Point defects in crystals that contain sodium: outward shift of the neighbours and maximum shift of a host atom

UPET calculations with PET-OMat-S+D3(BJ) supplied the outward shift of the neighbours and maximum shift of a host atom of the 15 point defects in crystals that contain sodium tabulated below.

\begin{tabular}{lrrrr}
\hline
crystal & crystal structure & defect & mean outward shift of neighbours (Å) & max. shift of a host atom (Å) \\
\hline
NaSnSb & P6\_3mc & Sn vacancy, cell of 23 atoms & -0.53 & 0.61 \\
Na2SeO4 & Fddd & Se vacancy, cell of 27 atoms & -0.38 & 0.38 \\
NaSbTe2 & R-3m & Te vacancy, cell of 27 atoms & -0.12 & 0.43 \\
Na2ZnBr4 & Pnma & Na vacancy (site 2 of 2), cell of 27 atoms & -0.08 & 0.22 \\
Na4Ag4Te2SeS & I4mm & Na vacancy (next to 4 Ag, 1 Se and 4 Te), cell of 23 atoms & -0.01 & 0.07 \\
Na2Sr2CS & P-6 & Na vacancy (6-fold site), cell of 35 atoms & 0.00 & 0.28 \\
NaAgO & I4/mmm & Ag-on-Na antisite, cell of 36 atoms & 0.00 & 0.09 \\
NaFeO2 & C2/m & Na vacancy, cell of 31 atoms & 0.05 & 0.10 \\
NaNbO3 & R-3 & Na vacancy, cell of 39 atoms & 0.05 & 0.13 \\
KNaCl2 & P4/mmm & Cl vacancy (next to 4 K and 2 Na), cell of 31 atoms & 0.06 & 0.23 \\
Na3Li3I2Cl4 & P2/m & Cl vacancy (site 1 of 2), cell of 23 atoms & 0.07 & 0.23 \\
NaBr & R-3m & Na vacancy, +1.5\% biaxial strain in the (111) plane, cell of 31 atoms & 0.11 & 0.12 \\
NaMnO2 & P2/c & Mn vacancy, cell of 31 atoms & 0.19 & 0.53 \\
NaAlSi2O6 & C2/c & Al vacancy, cell of 39 atoms & 0.19 & 0.28 \\
NaCoO2 & R-3m & Co vacancy, cell of 27 atoms & 0.20 & 0.22 \\
\hline
\end{tabular}

Sorting the table by outward shift of the neighbours does not bring the maximum shifts of a host atom into any clear order. The outward shift of the neighbours ranges from −0.53 Å for the Sn vacancy in NaSnSb to 0.20 Å for the Co vacancy in NaCoO2.